# Crystals of three elements: density and volume per atom

The table below lists the density and volume per atom of 8 crystals of three elements, calculated with r2SCAN in VASP. The column for the mean atomic mass is taken from the formula rather than from the calculations.

| crystal | mean atomic mass (u) | density (g/cm³) | volume per atom (Å³) |
|---|---|---|---|
| Cd4TeSe3 (Cm) | 101.77 | 5.558 | 30.41 |
| Hf3Nb2O10 (I4/mmm) | 58.75 | 9.305 | 10.48 |
| NiPt3As8 (R-3) | 103.61 | 9.790 | 17.57 |
| ZrSiO4 (P2_1) | 30.55 | 5.052 | 10.04 |
| Hf3Ti4N7 (Immm) | 58.93 | 9.336 | 10.48 |
| Cu2ICl (P-4m2) | 72.36 | 5.193 | 23.14 |
| GeSn2P4 (P2_1/m) | 61.99 | 3.761 | 27.37 |
| YInCo2 (Pmma) | 80.40 | 7.355 | 18.15 |

Crystals with a larger volume per atom mostly have a higher mean atomic mass as well. GeSn2P4 does not fit this tendency. Its volume per atom is larger than that of NiPt3As8 (27.37 Å³ against 17.57 Å³), yet its mean atomic mass is lower (61.99 u against 103.61 u). The largest volume per atom belongs to Cd4TeSe3, and the smallest to ZrSiO4.